## Maximum shift of a host atom and gap between filled and empty levels for a set of point defects in crystals that contain tungsten

Calculations with rev-vdW-DF2 in Quantum ESPRESSO give the maximum shift of a host atom and gap between filled and empty levels of the 8 point defects in crystals that contain tungsten listed here.

| crystal | crystal structure | defect | max. shift of a host atom (Å) | gap between filled and empty levels (eV) |
|---|---|---|---|---|
| WMoS4 | P-6m2 | S vacancy (next to 3 W), −1% biaxial strain in the (0001) plane, cell of 23 atoms | 0.055 | 0.62 |
| WMoO4 | P-6m2 | W vacancy, +2% biaxial strain in the (0001) plane, cell of 23 atoms | 0.148 | 0.00 |
| WMo3Se8 | Pmm2 | Se vacancy (site 2 of 4), cell of 23 atoms | 0.053 | 0.27 |
| W2SeS3 | P3m1 | F interstitial, cell of 25 atoms | 0.495 | 0.00 |
| WMoSe3S | P3m1 | Mo-on-W antisite, cell of 24 atoms | 0.005 | 0.80 |
| W2Se3S | P3m1 | Se-on-W antisite (next to 3 S and 3 Se), cell of 24 atoms | 0.167 | 0.03 |
| W3MoS8 | Pmm2 | S vacancy (site 4 of 4), cell of 23 atoms | 0.040 | 0.24 |
| WMo3Te6Se2 | Pmm2 | Te interstitial, cell of 25 atoms | 2.845 | 0.13 |

There is a tendency for the maximum shift of a host atom to be smaller where the gap between filled and empty levels is larger. The Te interstitial in WMo3Te6Se2 and the W vacancy in WMoO4 go against this tendency. The gap between filled and empty levels of the Te interstitial in WMo3Te6Se2 is larger (0.13 eV against 0.00 eV), while its maximum shift of a host atom is larger: 2.845 Å against 0.148 Å.